## Calculated electron affinity, minimum direct gap and ionisation energy, films that contain selenium

The table lists electron affinity, minimum direct gap and ionisation energy for 13 films that contain selenium. I calculated all values with HSE06@PBE in GPAW. I relaxed all crystal structures with PBE before these calculations.

```json
[
  {"crystal": "BiSbSe3(100)", "crystal structure": "Pnma", "film": "17.4 Å", "electron affinity (eV)": 4.225, "minimum direct gap (eV)": 1.59, "ionisation energy (eV)": 5.656},
  {"crystal": "GeSnTeSe(11-20)", "crystal structure": "R3m", "film": "4.2 Å", "electron affinity (eV)": 3.656, "minimum direct gap (eV)": 1.61, "ionisation energy (eV)": 5.183},
  {"crystal": "TlAgSe(010)", "crystal structure": "Pnma", "film": "9.4 Å", "electron affinity (eV)": 3.497, "minimum direct gap (eV)": 1.88, "ionisation energy (eV)": 5.382},
  {"crystal": "CdSe(10-10)", "crystal structure": "wurtzite", "film": "7.6 Å", "electron affinity (eV)": 4.235, "minimum direct gap (eV)": 2.05, "ionisation energy (eV)": 6.286},
  {"crystal": "Cd5SeS4(11-20)", "crystal structure": "R3m", "film": "8.5 Å", "electron affinity (eV)": 4.187, "minimum direct gap (eV)": 2.39, "ionisation energy (eV)": 6.576},
  {"crystal": "ZnSe(10-10)", "crystal structure": "wurtzite", "film": "14.0 Å", "electron affinity (eV)": 3.891, "minimum direct gap (eV)": 2.47, "ionisation energy (eV)": 6.365},
  {"crystal": "ZnCd2Se2S(010)", "crystal structure": "Cm", "film": "6.3 Å", "electron affinity (eV)": 3.884, "minimum direct gap (eV)": 2.53, "ionisation energy (eV)": 6.410},
  {"crystal": "Zn2SeS(010)", "crystal structure": "Pmc2_1", "film": "20.5 Å", "electron affinity (eV)": 3.839, "minimum direct gap (eV)": 2.58, "ionisation energy (eV)": 6.421},
  {"crystal": "BaSe(110)", "crystal structure": "rock salt", "film": "14.1 Å", "electron affinity (eV)": 1.942, "minimum direct gap (eV)": 2.67, "ionisation energy (eV)": 4.504},
  {"crystal": "Zn3Se2S(11-20)", "crystal structure": "P3m1", "film": "4.0 Å", "electron affinity (eV)": 3.138, "minimum direct gap (eV)": 3.55, "ionisation energy (eV)": 6.688},
  {"crystal": "ZnBeSe2(110)", "crystal structure": "I-42d", "film": "7.8 Å", "electron affinity (eV)": 2.927, "minimum direct gap (eV)": 3.59, "ionisation energy (eV)": 6.516},
  {"crystal": "Ga2SeS2(100)", "crystal structure": "Imm2", "film": "3.7 Å", "electron affinity (eV)": 3.301, "minimum direct gap (eV)": 3.72, "ionisation energy (eV)": 6.757},
  {"crystal": "Zn3Be3Se2S4(010)", "crystal structure": "Cm", "film": "11.2 Å", "electron affinity (eV)": 2.955, "minimum direct gap (eV)": 3.98, "ionisation energy (eV)": 6.819}
]
```

The minimum direct gap ranges from 1.59 eV for BiSbSe3(100) to 3.98 eV for Zn3Be3Se2S4(010). Crystals with a higher ionisation energy mostly have a larger minimum direct gap too. Compare CdSe(10-10) and BaSe(110). The ionisation energy of CdSe(10-10) is higher (6.286 eV against 4.504 eV), but its minimum direct gap, 2.05 eV, is smaller than that of BaSe(110), 2.67 eV. The tendency fails likewise for Cd5SeS4(11-20) and ZnCd2Se2S(010). Of the two, Cd5SeS4(11-20) has the higher ionisation energy (6.576 eV versus 6.410 eV), but its minimum direct gap is smaller, at 2.39 eV versus 2.53 eV. Crystals that contain sulfur (6 of them) show a mean minimum direct gap of 3.12 eV. The others show 2.27 eV. Cd5SeS4(11-20) and ZnBeSe2(110) have nearly the same ionisation energy, 6.576 eV and 6.516 eV, but clearly different minimum direct gaps: 2.39 eV and 3.59 eV.